The table below lists maximum atomic spin moment and density of states near the Fermi level for 11 films with (11-20) faces, calculated with r2SCAN in VASP 6.6.1. Structural relaxation was done separately, with PBEsol, before these runs.

| crystal | crystal structure | film | max. spin moment of an atom (μB) | DOS within 0.2 eV of the Fermi level (states/eV per atom) |
|---|---|---|---|---|
| VC(11-20) | WC type | 8.4 Å | 0.805 | 0.626 |
| Cr2SbTe(11-20) | P-6m2 | 4.0 Å | 3.698 | 0.357 |
| NiPd(11-20) | WC type | 5.3 Å | 1.068 | 1.020 |
| NiCu(11-20) | R-3m | 3.7 Å | 0.769 | 0.697 |
| SrMn2As2(11-20) | P-3m1 | 7.9 Å | 3.548 | 0.494 |
| MnCo(11-20) | WC type | 7.3 Å | 3.899 | 0.954 |
| Fe2Si(11-20) | P-3m1 | 7.8 Å | 2.813 | 0.731 |
| FeNiPt(11-20) | P3m1 | 4.0 Å | 3.194 | 0.852 |
| CoRh(11-20) | R-3m | 9.1 Å | 2.167 | 0.913 |
| CrB2(11-20) | – | 7 Å, Cr at the surface | 1.679 | 0.455 |
| CoCuPt(11-20) | P3m1 | 4.0 Å | 2.126 | 0.772 |

In this table, maximum atomic spin moment and density of states near the Fermi level show no clear relation.